Poisson's ratio, elastic constant C13 and volume per atom for a set of crystals that contain cadmium

Here you find 7 crystals that contain cadmium. For each of them, the Poisson's ratio, elastic constant C13 and volume per atom were calculated with Stillinger-Weber in LAMMPS, and the table shows the results.

| crystal | structure | Poisson's ratio | C13 (GPa) | volume per atom (Å³) |
|---|---|---|---|---|
| Zn2CdHg3Se6 | P3m1 | 0.32 | 36.7 | 26.10 |
| ZnCd2HgSe2S2 | R3m | 0.28 | 37.9 | 25.09 |
| Cd5TeS4 | R3m | 0.25 | 31.7 | 26.46 |
| ZnCdSe2 | I-42d | 0.29 | 45.5 | 25.12 |
| Zn2CdS3 | I-4m2 | 0.33 | 54.9 | 21.35 |
| Cd5Hg2S7 | R3m | 0.26 | 35.9 | 24.92 |
| Cd2SeS | P3m1 | 0.24 | 30.1 | 26.23 |

The elastic constant C13 and the Poisson's ratio tend to move together in this table, although not every pair of crystals follows the pattern. Not every pair fits. Take ZnCd2HgSe2S2 (elastic constant C13 37.9 GPa, Poisson's ratio 0.28) and Zn2CdHg3Se6 (elastic constant C13 36.7 GPa, Poisson's ratio 0.32): ZnCd2HgSe2S2 has the higher elastic constant C13, yet its Poisson's ratio is lower.